# Calculated band gap and effective hole mass for crystals of space group P3m1

For 8 crystals of space group P3m1 we calculated the band gap and effective hole mass with r2SCAN in the unnamed code, and the results are gathered in the table below. The geometries were taken from an earlier relaxation with PBE. Unlike the other columns, the mean atomic mass comes straight from the formula rather than from the calculations.

| crystal | band gap (eV) | hole mass (mₑ) | mean atomic mass (u) |
|---|---|---|---|
| TiSiC2 | 1.367 | 0.66 | 24.99 |
| MgZnCd4O6 | 0.496 | 0.42 | 52.94 |
| HfSiC2 | 1.403 | 1.09 | 57.65 |
| GeSn2Te2Se | 0.503 | 0.11 | 107.37 |
| MgCd5O6 | 0.352 | 0.38 | 56.86 |
| MgZn4CdO6 | 0.760 | 0.71 | 41.19 |
| MgZnCd2O4 | 0.790 | 0.55 | 47.31 |
| MgZn5O6 | 1.422 | 0.73 | 37.27 |

The band gap ranges from 0.352 eV for MgCd5O6 up to 1.422 eV for MgZn5O6. Sorting the table by effective hole mass shows the band gap mostly rising with it, so crystals with a larger effective hole mass usually have a larger band gap. The tendency does not hold for MgZnCd4O6 and GeSn2Te2Se. Although the effective hole mass of MgZnCd4O6 is larger (0.42 mₑ against 0.11 mₑ), its band gap is smaller than that of GeSn2Te2Se (0.496 eV against 0.503 eV).